The following table holds calculated effective hole mass, formation energy and band gap for 11 crystals of three elements. The calculations used HSE06 and were run in VASP.

```
crystal          structure  hole mass (mₑ)  formation energy (eV/atom)  band gap (eV)
Mn3BeSe4             P-43m            0.42                      −0.973           2.19
Ca5TeSe4              I4/m            0.40                      −2.120           2.84
NaBeBi            P6_3/mmc            0.19                      −0.080           1.29
B2SbAs                  Cm            0.28                       0.163           1.30
ScAlO3                 R3c            1.03                      −3.435           6.68
ZnIn2Se4             P-42m            0.36                      −0.733           1.85
LuGaO3    cubic perovskite            0.77                      −2.478           4.59
SnSiO3                 R3m            0.45                      −1.760           1.84
Ca6SeS5              P-62m            0.48                      −2.191           3.59
GaCuTe2              I-42d            0.23                      −0.428           1.32
ZrIrSb        half-Heusler            0.34                      −1.239           2.14
```

On the whole, a higher formation energy goes with a smaller effective hole mass. The tendency does not hold for Mn3BeSe4 and Ca5TeSe4. Although Mn3BeSe4 has a higher formation energy (−0.973 eV/atom, compared with −2.120 eV/atom), its effective hole mass is larger: 0.42 mₑ against 0.40 mₑ.